## Crystals that contain zirconium, with computed Debye temperature and bulk modulus

Calculations with SevenNet-l3i5 in SevenNet were carried out for 10 crystals that contain zirconium, and the resulting Debye temperature and bulk modulus are tabulated below.

```
crystal,structure,elastic Debye temperature (K),bulk modulus (GPa)
ZrHfSe4,P2_1/m,224.8,65.0
MgZrInC,P-6m2,285.0,61.5
NaZr2BiO6,C2/m,306.8,40.6
Sr2ZrHfO6,Pmm2,443.6,144.5
Ba2ZrRuO6,P4/mmm,488.4,153.1
ZrHfTi2Si8,Pm,492.3,131.9
ZrHfN2,P4/nmm,497.2,251.8
Zr2HfSiO8,Pmmm,507.8,229.4
Zr3Hf2O10,R-3m,529.5,238.1
Zr2HfCN2,Immm,545.0,231.2
```

Crystals with a higher bulk modulus are generally found to have a higher Debye temperature as well, although the trend is not followed in every case. Exceptions do occur. For ZrHfSe4, a bulk modulus of 65.0 GPa is found together with a Debye temperature of 224.8 K, and for NaZr2BiO6, a bulk modulus of 40.6 GPa together with a Debye temperature of 306.8 K. Thus ZrHfSe4 has the higher bulk modulus, but its Debye temperature is lower. Averaged over the 7 crystals that contain hafnium, the Debye temperature comes to 462.9 K, against 360.1 K for the crystals that do not.